For 10 crystals that contain sodium, the effective electron mass and minimum optical phonon frequency given here come from WC calculations run in SIESTA.

```
crystal      structure  electron mass (mₑ)  min. optical phonon at Γ (cm⁻¹)
KNaO      half-Heusler               0.362                              185
Na3BrCl2          Immm               0.361                               83
KNa2Cl3           Immm               0.415                               72
Na3Sb         P6_3/mmc               0.067                               50
NaSbSeO            R3m               0.300                               44
Na4HgAs2          R-3m               0.168                               43
KNaHI             P4mm               0.377                               41
Na2YTe2F          Cmmm               0.319                               28
Na4HgSb2          R-3m               0.166                               27
NaLiS2        P6_3/mmc               0.382                              -26
```

Knowing the minimum optical phonon frequency of a crystal here says little about its effective electron mass. Phonon frequencies below zero in this table are imaginary frequencies. Their presence means the structure is not stable in this form.